Table of density, band gap and lattice parameter a for crystals of space group P31m that contain oxygen

Calculated values of density, band gap and lattice parameter a are given below for 11 crystals of space group P31m that contain oxygen. All were obtained with r2SCAN in VASP.

```
crystal	density (g/cm³)	band gap (eV)	a (Å)
Cd5CuO6	6.461	0.0	6.311
Lu2Y3AlO9	6.725	5.0	6.123
Zn6Te5O	5.797	0.4	7.161
MgCd5O6	6.056	0.6	6.197
Cd5NiO6	6.399	0.0	6.216
Mg5ZnO6	3.325	3.7	5.665
MgZn2Cd3O6	5.794	0.7	5.870
MgCd3Co2O6	5.686	0.0	5.869
ZnCd5O6	6.415	0.2	6.201
MgCd3Cu2O6	5.803	0.0	5.930
LuY3Al2O9	5.608	4.7	5.868
```

At the ends of the range of the lattice parameter a stand Zn6Te5O (7.161 Å) and Mg5ZnO6 (5.665 Å). The lattice parameter a and the density tend to rise together, with a larger lattice parameter a usually accompanied by a higher density. An exception is seen for Zn6Te5O and Lu2Y3AlO9: Zn6Te5O has the larger lattice parameter a of the two (7.161 Å against 6.123 Å), yet its density is lower (5.797 g/cm³ against 6.725 g/cm³). Among the 5 crystals that contain magnesium, the lattice parameter a averages 5.906 Å, against 6.313 Å among the others.